For 7 fluorine interstitials in crystals that contain silicon, the table lists gap between filled and empty levels, maximum shift of a host atom and defect formation energy as calculated at the PBE level in VASP.

```
crystal	crystal structure	defect	gap between filled and empty levels (eV)	max. shift of a host atom (Å)	defect formation energy (eV)
TiSi2O6	C222	F interstitial, cell of 37 atoms	0.1	0.6	-0.05
HfTiSi2O8	Cmmm	F interstitial, cell of 25 atoms	0.2	1.3	1.33
Si3GeSn2N8	Imm2	F interstitial, cell of 29 atoms	0.0	0.2	0.14
LuScSi2O7	C2	F interstitial, cell of 34 atoms	0.0	0.6	-0.08
SiO2	P4_2/mnm	F interstitial, +1.2% biaxial strain in the (001) plane, cell of 25 atoms	1.0	0.6	5.12
Si7Ge3	R3m	F interstitial, cell of 31 atoms	0.0	1.0	-1.41
Si	diamond	F interstitial, cell of 33 atoms	0.0	0.6	-1.36
```

The defect formation energy ranges from -1.41 eV for the F interstitial in Si7Ge3 to 5.12 eV for the F interstitial in SiO2. On the whole, the gap between filled and empty levels rises with the defect formation energy, though not for every pair.

The F interstitial in Si3GeSn2N8 goes against this. Its defect formation energy is higher than that of the F interstitial in TiSi2O6 (0.14 eV against -0.05 eV), yet its gap between filled and empty levels is smaller (0.0 eV against 0.1 eV). Among the 4 entries that contain oxygen, the defect formation energy averages 1.58 eV. The remaining crystals average -0.88 eV. The defect energies are for neutral defects, with atoms exchanged with the pure elements.